### The bulk modulus, elastic constant C13 and formation energy of crystals that contain antimony

We calculated the bulk modulus, elastic constant C13 and formation energy of 6 crystals that contain antimony using PBEsol as implemented in VASP 6.6.1. The table below collects the values.

| crystal | structure | bulk modulus (GPa) | C13 (GPa) | formation energy (eV/atom) |
|---|---|---|---|---|
| CsMgSb | P4/nmm | 19 | 11.54 | -0.6045 |
| CsHgSb | P6_3/mmc | 23 | 8.17 | -0.3991 |
| K2Be2SbAs | P-6m2 | 37 | 8.27 | -0.2634 |
| BaSr2CaSb2O | I4mm | 38 | 22.47 | -1.6095 |
| Ga3In2Sb5 | I-4m2 | 47 | 35.74 | -0.0854 |
| AlBSb2 | R3m | 67 | 38.39 | 0.3375 |

The formation energy and the bulk modulus tended to go up together in this table. A counterexample came from CsHgSb and BaSr2CaSb2O: with -0.3991 eV/atom the formation energy of CsHgSb was higher than the -1.6095 eV/atom of BaSr2CaSb2O, but its bulk modulus of 23 GPa was lower than 38 GPa. Among these crystals, AlBSb2 had the highest formation energy, at 0.3375 eV/atom, and BaSr2CaSb2O the lowest, at -1.6095 eV/atom.